For 9 crystals of space group Pm-3m, density of states near the Fermi level, Poisson's ratio and density were calculated with PBEsol, using Quantum ESPRESSO 7.5. The results are collected below. The mean atomic masses were not computed but derived from the formulas.

```
crystal   mean atomic mass (u)  DOS within 0.2 eV of the Fermi level (states/eV per atom)  Poisson's ratio  density (g/cm³)
Cr3InN                      57                                                       1.11           0.2789             8.16
Sn                         119                                                       0.55           0.3863             7.05
As                          75                                                       0.42           0.2939             6.38
Hf3CuN4                     82                                                       0.29           0.2645            12.36
Zr3HfCN3                    63                                                       0.28           0.2340             8.82
Hf4CN3                      96                                                       0.26           0.2299            13.76
GaIn3N4                     59                                                       0.22           0.2583             8.23
Mg3CuO4                     25                                                       0.17           0.2418             4.49
Sc3InC                      52                                                       0.15           0.1730             4.76
```

Sn has the highest Poisson's ratio in the table (0.3863), and Sc3InC has the lowest Poisson's ratio (0.1730). For most crystals, the higher the density of states near the Fermi level, the higher the Poisson's ratio. Compare Zr3HfCN3 and GaIn3N4. With 0.28 states/eV per atom, the density of states near the Fermi level of Zr3HfCN3 is higher than the 0.22 states/eV per atom of GaIn3N4, yet its Poisson's ratio, 0.2340, is lower than 0.2583. Splitting the table by whether the crystals contain carbon gives a mean Poisson's ratio of 0.2123 for those 3 and 0.2873 for the others.